## Formation energy, volume per atom and density of crystals that contain germanium

Below are formation energy, volume per atom and density of 8 crystals that contain germanium. None of the values is measured. They were computed in UPET 0.3.1 with PET-OMat-S. The mean atomic mass column needs no calculation. The formula alone fixes it.

| crystal | structure | formation energy (eV/atom) | volume per atom (Å³) | density (g/cm³) | mean atomic mass (u) |
|---|---|---|---|---|---|
| NbW4Si7Ge3 | Cm | -0.2303 | 14.390 | 9.560 | 83 |
| Mn3Ru3Ge2 | Amm2 | -0.0398 | 13.557 | 9.390 | 77 |
| Hf2Ge2PI | P4mm | -0.5295 | 20.079 | 9.099 | 110 |
| TiPd6Si3Ge3 | P-6m2 | -0.2998 | 16.056 | 7.864 | 76 |
| Zn2Ge2Te3Se | P4/mmm | -0.1595 | 24.614 | 6.222 | 92 |
| Ge5Sn2C5 | Pm | 0.6861 | 16.136 | 5.665 | 55 |
| GeSnTeS | R3m | -0.2422 | 27.154 | 5.366 | 88 |
| Ca2Mg2ScHfGe4 | Amm2 | -0.5348 | 21.250 | 5.023 | 64 |

The density spans from 5.023 g/cm³ for Ca2Mg2ScHfGe4 to 9.560 g/cm³ for NbW4Si7Ge3. The trend is negative. A larger volume per atom usually comes with a lower density. The trend fails for NbW4Si7Ge3 and Mn3Ru3Ge2. By volume per atom, NbW4Si7Ge3 is ahead: 14.390 Å³ against 13.557 Å³. By density, the result is higher for NbW4Si7Ge3: 9.560 g/cm³ against 9.390 g/cm³. TiPd6Si3Ge3 and Ge5Sn2C5 match closely in volume per atom (16.056 Å³, 16.136 Å³). They part clearly in density (7.864 g/cm³, 5.665 g/cm³). These calculations do not show whether all of these crystals can be made. Some exist only on paper.